The following table contains calculated density of states near the Fermi level and work function for 9 films that contain tantalum. All calculations used r2SCAN and were run in GPAW 26.7.0. The structures employed here were taken from earlier relaxations performed with PBE.

```
crystal         crystal structure                     film  DOS within 0.2 eV of the Fermi level (states/eV per atom)  work function (eV)
TaAlRu2(110)                    –   8 Å, Ta at the surface                                                        0.7                 5.0
TiTaSi2(11-20)               R-3m                    7.2 Å                                                        0.7                 4.6
TaNbSe3(010)               P2_1/m                    6.9 Å                                                        0.5                 4.9
Ta2N(10-10)             CdI2 type                    8.1 Å                                                        0.6                 4.1
TaAl(010)                    Cmmm                    6.3 Å                                                        0.6                 4.1
TaVP2(010)                   Imm2                    8.2 Å                                                        0.6                 4.9
TaSi2(0001)                     –   9 Å, Ta at the surface                                                        0.7                 4.2
Ta3Nb2C5(001)                   –  11 Å, Nb at the surface                                                        0.3                 3.5
Ta2Si(101)                 I4/mcm                    9.8 Å                                                        0.8                 4.0
```

The data do not reveal any clear connection between the work function and the density of states near the Fermi level. The work function ranges from 3.5 eV for Ta3Nb2C5(001) to 5.0 eV for TaAlRu2(110).